The table below lists the surface energy, work function, density of states near the Fermi level and mean nearest-neighbour distance of 7 films with (001) faces, which I calculated with PW91 in SIESTA 5.4.2.

| crystal | crystal structure | film | surface energy (J/m²) | work function (eV) | DOS within 0.2 eV of the Fermi level (states/eV per atom) | mean nearest-neighbour distance (Å) |
|---|---|---|---|---|---|---|
| WMo2(001) | Fmmm | 13.3 Å | 2.9 | 4.14 | 0.8 | 2.697 |
| TiW4(001) | C2/m | 8.2 Å | 3.8 | 3.56 | 1.0 | 2.615 |
| Cu(001) | fcc | 8.9 Å | 1.8 | 4.33 | 0.3 | 2.534 |
| ZrNi(001) | Cmcm | 4.1 Å | 2.0 | 3.40 | 1.1 | 2.492 |
| PtSi(001) | Pnma | 9.0 Å | 1.5 | 4.74 | 0.4 | 2.428 |
| Cr3S4(001) | C2/m | 16.2 Å | 1.4 | 5.06 | 0.3 | 2.330 |
| OsO2(001) | rutile | 8.0 Å | 2.1 | 3.87 | 0.5 | 1.916 |

I find the largest work function for Cr3S4(001), 5.06 eV, and the smallest work function for ZrNi(001), 3.40 eV. Sorting the table by density of states near the Fermi level puts most crystals in roughly the reverse order by work function, so a higher density of states near the Fermi level usually means a smaller work function. One exception is WMo2(001): its density of states near the Fermi level is higher than that of OsO2(001) (0.8 states/eV per atom against 0.5 states/eV per atom), yet its work function is larger (4.14 eV against 3.87 eV).